The minimum direct gaps given here for 13 crystals of two elements are computed values. They come from PBE calculations carried out with Elk. Structural relaxation was done separately, using PBEsol. The column for mean atomic mass needs no calculation. The formula of each crystal determines it.

```
crystal     structure  mean atomic mass (u)  minimum direct gap (eV)
BN        zinc blende                 12.41                      8.9
Li3P            Fm-3m                 12.95                      3.4
AlN       zinc blende                 20.49                      4.1
Na2S     antifluorite                 26.01                      2.5
Li3Sb           Fm-3m                 35.65                      2.5
ZrO2         P4_2/nmc                 41.07                      4.2
GeC          wurtzite                 42.32                      3.0
GeS               R3m                 52.34                      0.3
SiGe7           P-43m                 67.06                      0.3
AgCl         wurtzite                 71.66                      1.2
AgCl        rock salt                 71.66                      3.2
GeTe        rock salt                100.11                      0.2
OsAs2            Pnnm                113.36                      0.9
```

The minimum direct gap of BN is the largest in this set, at 8.9 eV. At the other end, GeTe has a minimum direct gap of 0.2 eV. In this table, the mean atomic mass mostly falls as the minimum direct gap rises. A few crystals may depart from this.

The trend does not hold for AgCl (wurtzite) and GeS. AgCl (wurtzite) has a larger minimum direct gap than GeS (1.2 eV and 0.3 eV). Its mean atomic mass of 71.66 u is still higher than the 52.34 u of GeS. AgCl (rock salt) and Na2S form another exception. The minimum direct gap of AgCl (rock salt) (3.2 eV) is larger than that of Na2S (2.5 eV). The mean atomic mass of AgCl (rock salt) (71.66 u) is, however, higher than that of Na2S (26.01 u).